The data set covers 17 crystals with the Heusler structure. For each of them the table gives the elastic constant C44, volume per atom, Poisson's ratio and elastic constant C11, calculated with PBEsol in VASP 6.6.1.

| crystal | C44 (GPa) | volume per atom (Å³) | Poisson's ratio | C11 (GPa) |
|---|---|---|---|---|
| LiSc2Rh | 29 | 17.049 | 0.3401 | 148 |
| MnGaCo2 | 160 | 11.170 | 0.3088 | 278 |
| YAu2Sn | 38 | 20.763 | 0.4171 | 112 |
| LiGaAg2 | 59 | 15.225 | 0.3335 | 99 |
| MnCo2Sb | 110 | 13.029 | 0.3160 | 237 |
| Ca2AgSb | 28 | 25.736 | 0.2477 | 81 |
| Ga2CoRu | 108 | 12.492 | 0.3024 | 325 |
| LuMnRh2 | 62 | 15.602 | 0.3375 | 231 |
| ScInAg2 | 67 | 18.620 | 0.3631 | 111 |
| InNi2Sb | 6 | 15.648 | 0.4651 | 146 |
| ScZn2Ni | 69 | 14.156 | 0.3897 | 124 |
| Li2InAg | 43 | 16.310 | 0.2987 | 53 |
| TiV2W | 49 | 14.332 | 0.3727 | 294 |
| LiAlAg2 | 64 | 15.168 | 0.3098 | 109 |
| Li2TiAl | 77 | 14.472 | 0.1847 | 96 |
| LiInAg2 | 45 | 17.211 | 0.3753 | 83 |
| LiZn2Ru | 83 | 13.073 | 0.3453 | 144 |

Crystals with a higher elastic constant C44 mostly have a smaller volume per atom. This does not hold for ScInAg2 and InNi2Sb: ScInAg2 has the higher elastic constant C44 of the two, 67 GPa against 6 GPa, and still the larger volume per atom, 18.620 Å³ against 15.648 Å³. LuMnRh2 and TiV2W also go against the tendency. LuMnRh2 has the higher elastic constant C44 (62 GPa against 49 GPa), yet its volume per atom of 15.602 Å³ is larger than that of TiV2W, which is 14.332 Å³. Of all the crystals here, Ca2AgSb has the largest volume per atom (25.736 Å³) and MnGaCo2 the smallest volume per atom (11.170 Å³). Along LiAlAg2 15.168 Å³, LiGaAg2 15.225 Å³, LiInAg2 17.211 Å³, only one element changes, down a group, and each step raises the volume per atom. For the 3 crystals that contain cobalt, the volume per atom averages 12.230 Å³, against 16.669 Å³ for the remaining ones.